Calculated minimum optical phonon frequency and mean nearest-neighbour distance for a set of crystals of two elements

Below are PET-MAD-S 1.6 values of minimum optical phonon frequency and mean nearest-neighbour distance for 11 crystals of two elements, obtained with UPET. Unlike the other columns, the mean atomic mass is fixed by the formula alone.

```
crystal,structure,min. optical phonon at Γ (cm⁻¹),mean nearest-neighbour distance (Å),mean atomic mass (u)
TiAg,P4/nmm,99.25,2.85,77.87
AlAg,Pmmn,92.50,2.74,67.43
NbRu2,I4/mmm,99.80,2.66,98.35
WSi2,P6_222,152.62,2.56,80.00
RuSe2,Pnnm,135.35,2.46,86.34
Si7Sn,R3,102.98,2.37,39.41
Mo3N2,R-3m,-52.42,2.14,63.17
Sc2O3,Ia-3,161.01,2.08,27.58
Ge5C3,P-43m,150.00,2.08,49.90
Zn2C,Pnnm,83.09,2.03,47.59
NaN3,R-3m,134.54,1.50,16.25
```

The minimum optical phonon frequency is highest for Sc2O3, at 161.01 cm⁻¹, and lowest for Mo3N2, at -52.42 cm⁻¹. No clear trend links the minimum optical phonon frequency to the mean nearest-neighbour distance for these crystals. For RuSe2 and NaN3, the minimum optical phonon frequencies are close (135.35 cm⁻¹, 134.54 cm⁻¹), the mean nearest-neighbour distances distinctly apart (2.46 Å, 1.50 Å).

The table reports imaginary phonon frequencies as negative values. Any such value means the structure is not stable in this form.